## Computed values of density and mean nearest-neighbour distance for crystals of two elements

Calculations with TM in VASP 6.6.1 gave the density and mean nearest-neighbour distance of 10 crystals of two elements, which are collected in this table. The column of mean atomic mass was derived from the formulas alone.

\begin{tabular}{lrrr}
\hline
crystal & mean atomic mass (u) & density (g/cm³) & mean nearest-neighbour distance (Å) \\
\hline
Ag12W (Im-3) & 113.71 & 10.872 & 2.778 \\
Li3Sb (I4/mmm) & 35.65 & 3.525 & 2.777 \\
AlSb (zinc blende) & 74.37 & 4.261 & 2.660 \\
TeS3 (R-3c) & 55.95 & 4.550 & 2.660 \\
MnAl (CsCl type) & 40.96 & 5.468 & 2.528 \\
Zr3C2 (R-3m) & 59.54 & 6.386 & 2.282 \\
W2C (P-31m) & 126.56 & 16.918 & 2.097 \\
MnN (I4/mmm) & 34.47 & 6.459 & 2.053 \\
WO2 (rutile) & 71.95 & 10.682 & 1.977 \\
IrO2 (rutile) & 74.74 & 11.500 & 1.969 \\
\hline
\end{tabular}

Crystals with a higher density mostly had a higher mean atomic mass as well. MnN and AlSb went against this. With a density of 6.459 g/cm³, MnN exceeded AlSb, at 4.261 g/cm³, yet the mean atomic mass of MnN was 34.47 u and thus lower than the 74.37 u of AlSb.

The lower density of AlSb came from the room its atoms took up, 28.982 Å³ per atom against 8.862 Å³ for MnN. This outweighed their higher mass. The density of Ag12W, 10.872 g/cm³, was close to that of WO2, 10.682 g/cm³. Their mean atomic masses differed clearly, however: 113.71 u against 71.95 u.